The table lists the formation energy and maximum atomic spin moment of 11 crystals of space group C2/c, calculated with PBE+U in VASP. Mean atomic mass is set by the formula alone and is not a calculated quantity.

```
crystal      formation energy (eV/atom)  mean atomic mass (u)  max. spin moment of an atom (μB)
CaVF5                            -3.689                  26.6                              1.90
Ba3MgCrO6                        -2.797                  53.1                              2.09
BaInCoF7                         -3.099                  44.4                              2.78
Cs3CrGe2O7                       -2.103                  54.5                              2.91
Na2MnCrO4                        -2.109                  27.1                              3.88
SrNbFeO5                         -2.775                  39.5                              4.20
NbCdFeO5                         -2.149                  42.6                              4.22
Rb3FeSn2O7                       -1.850                  50.9                              4.22
K2Na4Mn3O6                       -1.645                  28.7                              4.51
Li2MnP2O7                        -2.664                  20.2                              4.62
Gd2Al2Re3B4                      -0.066                  88.2                              6.92
```

As the formation energy rises, the maximum atomic spin moment mostly rises too, though not in every case. Compare Cs3CrGe2O7 and Li2MnP2O7: Cs3CrGe2O7 has the higher formation energy, -2.103 eV/atom against -2.664 eV/atom, yet its maximum atomic spin moment of 2.91 μB is smaller than the 4.62 μB found for Li2MnP2O7. Ba3MgCrO6 and SrNbFeO5 have nearly the same formation energy (-2.797 eV/atom and -2.775 eV/atom) but clearly different maximum atomic spin moments (2.09 μB and 4.20 μB).